Table of electron affinity, ionisation energy and minimum direct gap: films that contain potassium

This table covers 16 films that contain potassium. Their electron affinity, ionisation energy and minimum direct gap come from PBEsol calculations run in GPAW.

| crystal | crystal structure | film | electron affinity (eV) | ionisation energy (eV) | minimum direct gap (eV) |
|---|---|---|---|---|---|
| KF(110) | rock salt | 16.9 Å | 0.82 | 5.64 | 4.83 |
| KNaF2(11-20) | R-3m | 8.7 Å | 0.98 | 5.82 | 4.84 |
| KScO2(11-20) | R-3m | 8.0 Å | 1.14 | 3.70 | 2.55 |
| K2HgO2(100) | I4/mmm | 7.8 Å | 1.45 | 2.85 | 1.40 |
| KYF4(11-20) | R-3m | 5.9 Å | 1.53 | 7.86 | 6.33 |
| CsKBr2(11-20) | – | 7 Å, Cs at the surface | 1.55 | 5.43 | 3.90 |
| K2BrCl(11-20) | R-3m | 9.0 Å | 1.58 | 5.69 | 4.11 |
| CsKSe(110) | half-Heusler | 14.2 Å | 1.72 | 3.37 | 1.75 |
| KCSN(010) | Pbcm | 13.1 Å | 1.92 | 5.97 | 4.13 |
| K4NiPtH4(110) | P4/mmm | 8.5 Å | 2.21 | 2.42 | 0.29 |
| KTlCl2(001) | – | 12 Å, Tl at the surface | 2.32 | 5.31 | 2.98 |
| K2S3(100) | Cmc2_1 | 3.6 Å | 2.90 | 4.80 | 1.95 |
| KMgAs(11-20) | P6_3mc | 6.7 Å | 3.04 | 3.80 | 0.75 |
| Cs2RbKS6(010) | Cm | 11.4 Å | 3.06 | 4.48 | 1.42 |
| KAgBr2(10-10) | P-3m1 | 11.0 Å | 3.26 | 5.32 | 2.16 |
| KAg2SbTe4(100) | I-42m | 11.0 Å | 4.26 | 4.72 | 0.57 |

The largest minimum direct gap in the table belongs to KYF4(11-20), at 6.33 eV, and the smallest to K4NiPtH4(110), at 0.29 eV. Crystals with a larger minimum direct gap mostly have a higher ionisation energy as well. The tendency fails for CsKSe(110) and KAg2SbTe4(100). Although CsKSe(110) has the larger minimum direct gap, 1.75 eV against 0.57 eV, its ionisation energy of 3.37 eV is lower than the 4.72 eV of KAg2SbTe4(100). Likewise, the minimum direct gap of KScO2(11-20) is larger than that of K2S3(100), 2.55 eV against 1.95 eV, yet the ionisation energy of KScO2(11-20) is lower, 3.70 eV against 4.80 eV. For the rest of the table the mean minimum direct gap is 2.15 eV, compared with 5.33 eV for the 3 crystals that contain fluorine.